### Crystals of space group Pmn2_1 that contain germanium: density of states near the Fermi level and mean nearest-neighbour distance

For 12 crystals of space group Pmn2_1 that contain germanium we calculated the density of states near the Fermi level and mean nearest-neighbour distance with PBEsol, using GPAW 26.7.0, and the results are collected in the following table. The column with the mean atomic mass needs no calculation, since the formula fixes it.

```
crystal,DOS within 0.2 eV of the Fermi level (states/eV per atom),mean atomic mass (u),mean nearest-neighbour distance (Å)
ZrHfSiGe,0.2,92.6,2.62
TiPtGe2,0.4,97.1,2.56
AuIrGe2,0.3,133.6,2.48
Pt2SiGe,0.2,122.7,2.46
IrRuSiGe,0.3,98.5,2.46
NiAuGe2,0.5,100.2,2.45
TiCoGe2,0.6,63.0,2.44
PdIrSiGe,0.2,99.8,2.43
CoIrSiGe,0.5,88.0,2.35
CoNiSiGe,0.3,54.6,2.29
SnGeSiC,0.3,57.9,2.14
SiGe2C,0.2,46.3,2.07
```

The largest mean nearest-neighbour distance belongs to ZrHfSiGe (2.62 Å). The smallest mean nearest-neighbour distance belongs to SiGe2C (2.07 Å). On the whole, the mean nearest-neighbour distance goes up with the mean atomic mass: where the mean atomic mass is higher, the mean nearest-neighbour distance tends to be larger too. NiAuGe2 and ZrHfSiGe go against this. Although NiAuGe2 has the higher mean atomic mass of the two, 100.2 u against 92.6 u, its mean nearest-neighbour distance is smaller, 2.45 Å against 2.62 Å. The tendency does not hold for Pt2SiGe and TiPtGe2 either. The mean atomic mass is higher for Pt2SiGe (122.7 u) than for TiPtGe2 (97.1 u), but the mean nearest-neighbour distance of Pt2SiGe is smaller, 2.46 Å as opposed to 2.56 Å.